Crystals of space group P4/mmm and their Fermi velocity and density of states near the Fermi level

Table entries give the Fermi velocity and density of states near the Fermi level for 12 crystals of space group P4/mmm. These values come from LDA calculations carried out in FLEUR. Each crystal structure had first been relaxed using PBE. The mean atomic mass is not a calculated result. It follows directly from the chemical formula.

```json
[
  {"crystal": "MnFe3", "mean Fermi velocity (×10⁵ m/s)": 2.3, "DOS within 0.2 eV of the Fermi level (states/eV per atom)": 1.295, "mean atomic mass (u)": 55.62},
  {"crystal": "ZrCrRu2", "mean Fermi velocity (×10⁵ m/s)": 2.1, "DOS within 0.2 eV of the Fermi level (states/eV per atom)": 1.146, "mean atomic mass (u)": 86.34},
  {"crystal": "VCoSi2", "mean Fermi velocity (×10⁵ m/s)": 2.0, "DOS within 0.2 eV of the Fermi level (states/eV per atom)": 0.875, "mean atomic mass (u)": 41.51},
  {"crystal": "Mn2CoPd", "mean Fermi velocity (×10⁵ m/s)": 3.0, "DOS within 0.2 eV of the Fermi level (states/eV per atom)": 0.660, "mean atomic mass (u)": 68.81},
  {"crystal": "CoWSi2", "mean Fermi velocity (×10⁵ m/s)": 4.5, "DOS within 0.2 eV of the Fermi level (states/eV per atom)": 0.638, "mean atomic mass (u)": 74.74},
  {"crystal": "ZrHfB2", "mean Fermi velocity (×10⁵ m/s)": 6.5, "DOS within 0.2 eV of the Fermi level (states/eV per atom)": 0.571, "mean atomic mass (u)": 72.83},
  {"crystal": "InCuTe2", "mean Fermi velocity (×10⁵ m/s)": 6.9, "DOS within 0.2 eV of the Fermi level (states/eV per atom)": 0.516, "mean atomic mass (u)": 108.39},
  {"crystal": "ZrVC2", "mean Fermi velocity (×10⁵ m/s)": 3.9, "DOS within 0.2 eV of the Fermi level (states/eV per atom)": 0.492, "mean atomic mass (u)": 41.55},
  {"crystal": "Al2Ir", "mean Fermi velocity (×10⁵ m/s)": 8.4, "DOS within 0.2 eV of the Fermi level (states/eV per atom)": 0.326, "mean atomic mass (u)": 82.06},
  {"crystal": "Ga2Cu", "mean Fermi velocity (×10⁵ m/s)": 11.0, "DOS within 0.2 eV of the Fermi level (states/eV per atom)": 0.276, "mean atomic mass (u)": 67.66},
  {"crystal": "AlSnAsSe", "mean Fermi velocity (×10⁵ m/s)": 9.4, "DOS within 0.2 eV of the Fermi level (states/eV per atom)": 0.262, "mean atomic mass (u)": 74.90},
  {"crystal": "MnCdO2", "mean Fermi velocity (×10⁵ m/s)": 3.2, "DOS within 0.2 eV of the Fermi level (states/eV per atom)": 0.153, "mean atomic mass (u)": 49.84}
]
```

The density of states near the Fermi level ranges from 0.153 states/eV per atom for MnCdO2 to 1.295 states/eV per atom for MnFe3. Where the Fermi velocity is higher, the density of states near the Fermi level is mostly lower. The tendency does not hold for InCuTe2 and MnCdO2. Of the two, InCuTe2 has the higher Fermi velocity, at 6.9 ×10⁵ m/s compared with 3.2 ×10⁵ m/s. Its density of states near the Fermi level, however, is higher: 0.516 states/eV per atom compared with 0.153 states/eV per atom.